Calculated values only: volume per atom and lattice parameter b of 6 crystals of space group Pmc2_1 that contain carbon, obtained with VASP at the r2SCAN level.

```
crystal   volume per atom (Å³)  b (Å)
WSiC2                    11.11  6.143
SrMgC2O6                 11.19  6.494
TiSiC2                   11.45  5.875
Nb3BC                    12.23  6.103
SrCaC2O6                 12.38  6.407
HfSiC2                   12.67  6.154
```

The volume per atom and the lattice parameter b do not follow each other in any clear way here. At 12.67 Å³, the volume per atom of HfSiC2 is the largest in the set, while WSiC2 sits at the bottom with 11.11 Å³.